Below you will find 11 crystals that contain niobium. Their density of states near the Fermi level and net spin moment per atom were calculated with r2SCAN, and the unnamed code was the program used. As a preparation step, all crystal structures were relaxed with PBEsol. Only the mean atomic mass is not calculated here. It is simply derived from the formula of each crystal.

```
crystal,structure,DOS within 0.2 eV of the Fermi level (states/eV per atom),net moment per atom (μB),mean atomic mass (u)
NbMnGe2,P2_1,0.5,0.656,73.3
NbVO4,Cmmm,0.4,0.322,34.6
NbMnSn2,P2_1,0.6,0.806,96.3
NbCoCu,Imma,1.0,0.562,71.8
ErNbO4,I-4m2,0.9,0.500,54.0
NbMnB,Fmmm,0.7,0.733,52.9
Nb4CrN5,I4/mmm,0.4,0.291,49.4
ErNbMo2,P2/m,0.9,0.773,113.0
NbVO4,I-4m2,0.3,0.328,34.6
NbMnSi2,P2_1,0.4,0.536,51.0
Nb3CrN4,C2/m,0.4,0.325,48.3
```

As a general pattern, the density of states near the Fermi level tends to be higher where the mean atomic mass is higher. Some crystals may not follow it. Exceptions do occur, such as NbMnSn2 compared with ErNbO4. With 96.3 u against 54.0 u, NbMnSn2 has the higher mean atomic mass, but its density of states near the Fermi level (0.6 states/eV per atom) is lower than that of ErNbO4 (0.9 states/eV per atom). A quick scan shows that the density of states near the Fermi level ranges from 0.3 states/eV per atom for NbVO4 (I-4m2) up to 1.0 states/eV per atom for NbCoCu.